# Computed density of states near the Fermi level and formation energy across a set of crystals of three elements

This table reports the density of states near the Fermi level and formation energy of 10 crystals of three elements, calculated with LDA using Quantum ESPRESSO. The column of mean atomic masses is derived from the formulas rather than computed.

```json
[
  {"crystal": "CoAuPb4", "structure": "I422", "DOS within 0.2 eV of the Fermi level (states/eV per atom)": 0.78, "mean atomic mass (u)": 181, "formation energy (eV/atom)": 0.15},
  {"crystal": "CoWGe", "structure": "P3_112", "DOS within 0.2 eV of the Fermi level (states/eV per atom)": 0.81, "mean atomic mass (u)": 105, "formation energy (eV/atom)": 0.09},
  {"crystal": "AlCoW", "structure": "P3_112", "DOS within 0.2 eV of the Fermi level (states/eV per atom)": 0.70, "mean atomic mass (u)": 90, "formation energy (eV/atom)": -0.05},
  {"crystal": "ZrZnIr4", "structure": "F-43m", "DOS within 0.2 eV of the Fermi level (states/eV per atom)": 0.78, "mean atomic mass (u)": 154, "formation energy (eV/atom)": -0.27},
  {"crystal": "Ni3PbS4", "structure": "Pmmm", "DOS within 0.2 eV of the Fermi level (states/eV per atom)": 0.45, "mean atomic mass (u)": 64, "formation energy (eV/atom)": -0.38},
  {"crystal": "SrAg2Sn2", "structure": "I4/mmm", "DOS within 0.2 eV of the Fermi level (states/eV per atom)": 0.32, "mean atomic mass (u)": 108, "formation energy (eV/atom)": -0.42},
  {"crystal": "ZrAlB4", "structure": "Pmmm", "DOS within 0.2 eV of the Fermi level (states/eV per atom)": 0.16, "mean atomic mass (u)": 27, "formation energy (eV/atom)": -0.50},
  {"crystal": "WMoSi4", "structure": "P4/mmm", "DOS within 0.2 eV of the Fermi level (states/eV per atom)": 0.08, "mean atomic mass (u)": 65, "formation energy (eV/atom)": -0.51},
  {"crystal": "Zr4C3N", "structure": "Pm-3m", "DOS within 0.2 eV of the Fermi level (states/eV per atom)": 0.20, "mean atomic mass (u)": 52, "formation energy (eV/atom)": -1.29},
  {"crystal": "Zr3MoN2", "structure": "Imm2", "DOS within 0.2 eV of the Fermi level (states/eV per atom)": 0.55, "mean atomic mass (u)": 66, "formation energy (eV/atom)": -1.29}
]
```

Moving to entries with a higher density of states near the Fermi level, one usually finds that the formation energy is higher as well. Compared with ZrAlB4, Zr3MoN2 has a higher density of states near the Fermi level (0.55 states/eV per atom vs. 0.16 states/eV per atom) and still a lower formation energy (-1.29 eV/atom vs. -0.50 eV/atom), contrary to the trend. Splitting the table into the 3 crystals that contain cobalt and the rest gives mean values of density of states near the Fermi level of 0.76 states/eV per atom and 0.36 states/eV per atom, respectively.